This covers 11 films that contain silver. The electron affinity, minimum direct gap, surface energy and mean nearest-neighbour distance in the table were all obtained from r2SCAN calculations in the unnamed plane-wave code.

| crystal | crystal structure | film | electron affinity (eV) | minimum direct gap (eV) | surface energy (J/m²) | mean nearest-neighbour distance (Å) |
|---|---|---|---|---|---|---|
| LaAgSO(100) | P4/nmm | 4.1 Å | 3.2 | 1.8 | 0.8 | 2.38 |
| LiAgCl2(10-10) | R-3m | 5.4 Å | 3.4 | 2.9 | 0.3 | 2.43 |
| ZnGaAgSe3(010) | Cm | 4.0 Å | 3.5 | 2.3 | 0.3 | 2.38 |
| SrAgBiSe3(010) | P2_1/m | 6.3 Å | 3.8 | 1.2 | 0.6 | 2.72 |
| Ag2SiTe3(010) | Cmc2_1 | 3.8 Å | 3.8 | 1.7 | 0.2 | 2.53 |
| AlAgSe2(110) | I-42d | 10.7 Å | 3.9 | 2.2 | 0.4 | 2.42 |
| Ag2SiSe3(100) | Cmc2_1 | 12.0 Å | 4.1 | 1.6 | 0.1 | 2.37 |
| Ag3PSe4(100) | Pmn2_1 | 11.8 Å | 4.1 | 1.4 | 0.3 | 2.36 |
| Ag2S3(100) | Fdd2 | 12.0 Å | 4.3 | 1.3 | 0.5 | 2.22 |
| Ag2SnTe2Se(010) | Cmc2_1 | 13.4 Å | 4.5 | 0.6 | 0.1 | 2.67 |
| KAg2AsO4(100) | I-42m | 14.7 Å | 4.5 | 0.9 | 0.4 | 1.97 |

Going up in electron affinity, the minimum direct gap mostly goes down: a larger electron affinity tends to come with a smaller minimum direct gap. Ag2SiSe3(100) and SrAgBiSe3(010) go against it. The electron affinity of Ag2SiSe3(100) is larger than that of SrAgBiSe3(010) (4.1 eV and 3.8 eV), but the minimum direct gap of Ag2SiSe3(100) is larger: 1.6 eV compared with 1.2 eV.